### Calculated mean nearest-neighbour distance and formation energy for crystals that contain sulfur

For 10 crystals that contain sulfur, the mean nearest-neighbour distance and formation energy were calculated with PET-MAD-S 1.6 using UPET 0.3.1. The values are given below.

| crystal | structure | mean nearest-neighbour distance (Å) | formation energy (eV/atom) |
|---|---|---|---|
| CaMgS2 | R-3m | 2.69 | -2.08 |
| BaAu4S6 | R-3m | 2.49 | -0.41 |
| PbS2 | I4/mcm | 2.42 | -0.43 |
| Cd5TeS4 | I-4m2 | 2.58 | -0.76 |
| Cu6MoSnS8 | Pm | 2.28 | -0.47 |
| Sn3PbSeS3 | P4/mmm | 2.96 | -0.48 |
| LiSbS2 | P4/mmm | 2.63 | -0.72 |
| Cd2Hg6Te6SeS | R3m | 2.72 | -0.31 |
| ZnGa2S4 | P1 | 2.27 | -0.91 |
| Na2CdSiS4 | I-42m | 2.33 | -1.07 |

In this set of crystals, mean nearest-neighbour distance and formation energy do not appear to be related in any clear way. In terms of mean nearest-neighbour distance, Sn3PbSeS3 comes out on top with 2.96 Å, and ZnGa2S4 at the bottom with 2.27 Å.

Not all of these crystals are necessarily accessible in practice. Such calculations cannot show this, and some of the structures are hypothetical.